For 10 point defects in crystals that contain tantalum, the table lists defect formation energy and density of states near the Fermi level as calculated at the rev-vdW-DF2 level in VASP 6.6.1.

```
crystal    crystal structure                                             defect  defect formation energy (eV)  DOS within 0.4 eV of the Fermi level (states/eV per atom)
TiTa2MoS8               Pmm2  Mo-on-Ta antisite (site 2 of 2), cell of 24 atoms                           0.5                                                       0.59
TaPtSe4                P-3m1                  Pt interstitial, cell of 25 atoms                           0.9                                                       0.41
HfTaTe2S2               P3m1                  Ta interstitial, cell of 25 atoms                           0.8                                                       0.39
TaWTeS3                 P3m1                   W interstitial, cell of 25 atoms                           1.0                                                       0.36
ZrTaSnSe6               P3m1                  Se interstitial, cell of 37 atoms                           2.0                                                       0.31
TaMoS4                 P-6m2         S vacancy (next to 3 Ta), cell of 23 atoms                           3.1                                                       0.25
TaNbW2Se8               Pmm2         Se vacancy (site 1 of 4), cell of 23 atoms                           2.5                                                       0.24
TaW3Se8                 Pmm2         Se vacancy (site 3 of 4), cell of 23 atoms                           2.8                                                       0.21
TaWSe2S2                P3m1                       Ta vacancy, cell of 23 atoms                           4.1                                                       0.21
TaWMoS6                   Cm    W-on-S antisite (site 5 of 6), cell of 27 atoms                           5.0                                                       0.21
```

The W-on-S antisite in TaWMoS6 has the highest defect formation energy in the table, at 5.0 eV, and the Mo-on-Ta antisite in TiTa2MoS8 the lowest, at 0.5 eV. As a rule, a higher density of states near the Fermi level goes with a lower defect formation energy here, with some exceptions. The Pt interstitial in TaPtSe4 goes against this. Its density of states near the Fermi level is higher than that of the Ta interstitial in HfTaTe2S2 (0.41 states/eV per atom against 0.39 states/eV per atom), yet its defect formation energy is higher (0.9 eV against 0.8 eV). I find a mean defect formation energy of 3.1 eV for the 5 crystals that contain tungsten and of 1.5 eV for the remainder. I treat the defects as neutral and give their energies for atoms exchanged with the pure elements.